## Crystals that contain oxygen: calculated minimum direct gaps

Using VASP at the G0W0@PBEsol level, we have calculated the minimum direct gaps of 19 crystals that contain oxygen. The results are collected in the table below. The calculations employ structures relaxed in advance with PBE. The mean atomic mass listed in the table is obtained from the composition alone and not from the calculations.

| crystal | structure | mean atomic mass (u) | minimum direct gap (eV) |
|---|---|---|---|
| Mg2ZnO3 | Immm | 27.0 | 5.17 |
| HfTi3O8 | C2/m | 37.5 | 3.36 |
| ScAl2GaO6 | R3 | 26.5 | 6.25 |
| ScGaO3 | R32 | 32.5 | 5.41 |
| LaScO3 | P3m1 | 46.4 | 5.54 |
| CaZrO3 | cubic perovskite | 35.9 | 5.34 |
| CaSnO3 | cubic perovskite | 41.4 | 3.92 |
| La2TeO2 | I4/mmm | 87.5 | 3.59 |
| GeO2 | I4_1/amd | 34.9 | 4.60 |
| Ba2TiSnO6 | Pmm2 | 53.7 | 3.67 |
| ZrHfO4 | Pc | 55.6 | 5.89 |
| SnO2 | P6_222 | 50.2 | 3.78 |
| Y2TeO2 | I4/mmm | 67.5 | 3.25 |
| YNbO4 | P-4m2 | 41.0 | 3.27 |
| CaTiSeO2 | P3m1 | 39.8 | 2.53 |
| SnPbO3 | P4mm | 74.8 | 2.99 |
| NaCoO2 | R-3m | 28.5 | 1.64 |
| BaO | NiAs type | 76.7 | 3.75 |
| ScNbO4 | P-4m2 | 33.6 | 3.33 |

Across the table, the minimum direct gap spans from 1.64 eV in NaCoO2 up to 6.25 eV in ScAl2GaO6. Comparison of the minimum direct gap with the mean atomic mass reveals no consistent trend across these crystals.